### Values of densities of states near the Fermi level for crystals that contain silicon

This table lists the densities of states near the Fermi level of 8 crystals that contain silicon, calculated with PBE in GPAW. All geometries were relaxed with PBEsol first, and the values here were calculated on those. The mean atomic mass isn't a calculated result. It follows directly from the formula.

<table>
<tr><th>crystal</th><th>mean atomic mass (u)</th><th>DOS within 0.2 eV of the Fermi level (states/eV per atom)</th></tr>
<tr><td>Co2PtSi6 (Immm)</td><td>53.50</td><td>0.302</td></tr>
<tr><td>Ru2SiGe (Pmc2_1)</td><td>75.71</td><td>0.707</td></tr>
<tr><td>Co2Ni2Si3Ge (Pm)</td><td>49.02</td><td>0.341</td></tr>
<tr><td>TiSiGe (Fdd2)</td><td>49.53</td><td>0.362</td></tr>
<tr><td>CoIrSi4 (R-3m)</td><td>60.58</td><td>0.339</td></tr>
<tr><td>La2CuPdSi4 (Amm2)</td><td>70.02</td><td>0.440</td></tr>
<tr><td>VSiC2 (P6_3mc)</td><td>25.76</td><td>0.503</td></tr>
<tr><td>NiPdSi2 (Pmc2_1)</td><td>55.32</td><td>0.276</td></tr>
</table>

In this table, the mean atomic mass and the density of states near the Fermi level don't seem to be related in any clear way.